## Point defects in crystals that contain tin: maximum gap near the Fermi level and maximum atomic spin moment

Using HSEsol as implemented in VASP 6.6.1, the maximum gap near the Fermi level and maximum atomic spin moment were calculated for 11 point defects in crystals that contain tin. The results are shown below. These calculations start from structures that had already been relaxed with r2SCAN.

```
crystal     crystal structure                                      defect  max. gap near the Fermi level (eV)  max. spin moment of an atom (μB)
SnS2                        –           Sb-doped, sheet, cell of 36 atoms                                0.92                               0.2
Hf3SnO8                  Immm                  Al-doped, cell of 24 atoms                                3.53                               0.3
Si5SnN8                    Pm                                     6.25% O                                2.00                               0.3
Si2SnN4                P2_1/m                   B-doped, cell of 28 atoms                                2.60                               0.3
Si3Sn3N8                   Pm                   B-doped, cell of 28 atoms                                1.92                               0.4
Si3Ge2SnN8                 C2                  Ga-doped, cell of 28 atoms                                2.19                               0.5
HfSn3O8                  Pmmm  Sn vacancy (site 3 of 3), cell of 23 atoms                                1.70                               0.5
Zn2Sn3O8               P6_3mc                   N-doped, cell of 26 atoms                                2.06                               0.6
Sr2ZrSnO6                I4/m                                     8.33% N                                3.77                               0.6
Ti2SnPbO6                P4mm                                     8.33% F                                1.19                               0.8
GeSn3O8                  Cmmm                   V-doped, cell of 24 atoms                                3.04                               1.0
```

The largest maximum atomic spin moment in the table is that of V-doped GeSn3O8, at 1.0 μB. At the other end stands Sb-doped SnS2, with 0.2 μB. The maximum atomic spin moment does not follow the maximum gap near the Fermi level in any clear way for these crystals. Of the crystals in the table, 6 contain oxygen. Their mean maximum atomic spin moment is 0.6 μB, compared with 0.3 μB for all the others.